For 10 aluminium-doped crystals, the substitution energy, distance to the site's neighbours and change in volume per atom were computed at the r2SCAN level with the unnamed plane-wave code. The results are collected in the table.

```
crystal,crystal structure,defect,substitution energy (eV),mean distance to neighbours (Å),change in volume (%)
CoPtO2,R-3m,"Al-doped, cell of 28 atoms",-2.9,1.92,-0.556
BaSi2,P4_332,"Al-doped, cell of 48 atoms",0.3,2.51,0.561
MgZnTe2,R3m,"Al-doped, cell of 32 atoms",1.3,2.72,1.281
Zn5CdTe5S,P3m1,"Al-doped, cell of 48 atoms",0.9,2.67,-0.129
Sc3InN4,C2/m,"Al-doped, cell of 48 atoms",-2.3,2.17,-1.457
W2B,I4/mcm,"Al-doped, cell of 24 atoms",2.1,2.46,2.917
Mg2Zn2SiGeS8,C2/m,"Al-doped, cell of 28 atoms",-1.6,2.43,-0.219
Ti3VSi2Ge2,Pmmm,"Al-doped, cell of 32 atoms",0.0,2.74,-0.357
InS,Pnnm,"Al-doped, cell of 32 atoms",4.1,2.71,-8.581
NiSi,Pnma,"Al-doped, cell of 32 atoms",-0.1,2.47,0.418
```

The largest distance to the site's neighbours in the table is found for Al-doped Ti3VSi2Ge2 (2.74 Å), the smallest for Al-doped CoPtO2 (1.92 Å). The substitution energy is mostly higher where the distance to the site's neighbours is larger. Against this trend, the substitution energy of Al-doped Ti3VSi2Ge2 (0.0 eV) is lower than that of Al-doped W2B (2.1 eV), even though the distance to the site's neighbours of Al-doped Ti3VSi2Ge2 (2.74 Å) is larger than that of Al-doped W2B (2.46 Å). The defects are taken as neutral, and their energies refer to atoms exchanged with the pure elements.